**Computed values of densities for crystals of three elements**

The following values of densities were obtained from PBE calculations in VASP 6.6.1 for 17 crystals of three elements. The mean atomic mass is given by the formula of each crystal and does not come from the calculations.

```
crystal   structure  density (g/cm³)  mean atomic mass (u)
HfBiH2     P6_3/mmc             11.5                    97
Cr3PtC        Pm-3m             10.6                    73
HfMoTe5      P6/mmm              8.4                   130
HoZnO2       P4/mmm              8.3                    66
BaPt4I        P-43m              7.9                   174
Lu3TlSe5      P-62m              7.1                   125
CdHg2S3      P6_3mc              6.3                   102
Hf2SeS3       P-4m2              6.2                    89
Ga2Ge2O3       Cmm2              5.4                    48
GaIn2P3      I4/mmm              5.4                    65
CsPb2Br5     I4/mcm              5.3                   118
B4As3N        P-43m              5.0                    35
MgZn2O3       I-4m2              4.6                    34
VAgCl3     P6_3/mmc              3.9                    53
CaGeF2         R-3m              3.6                    38
BSi2N         P-4m2              3.0                    20
Be2SO3       P4/mmm              2.8                    16
```

The density ranges from 2.8 g/cm³ for Be2SO3 to 11.5 g/cm³ for HfBiH2. As a general tendency, the mean atomic mass is higher where the density is higher.

One exception concerns HoZnO2 and CsPb2Br5. The density is higher for HoZnO2 (8.3 g/cm³) than for CsPb2Br5 (5.3 g/cm³), while the mean atomic mass of HoZnO2, at 66 u, is lower than that of CsPb2Br5, at 118 u. The lower density of CsPb2Br5 compared with HoZnO2 arises because its atoms occupy more room (37.20 Å³ against 13.08 Å³ per atom). This outweighs their greater mass. For the 3 crystals that contain hafnium, the density averages 8.7 g/cm³. The other crystals average 5.7 g/cm³. Although the density of HfMoTe5 (8.4 g/cm³) is close to that of HoZnO2 (8.3 g/cm³), their mean atomic mass differs clearly: 130 u against 66 u. The densities obtained with PBE are usually slightly too low, because the volumes it gives are slightly larger than measured.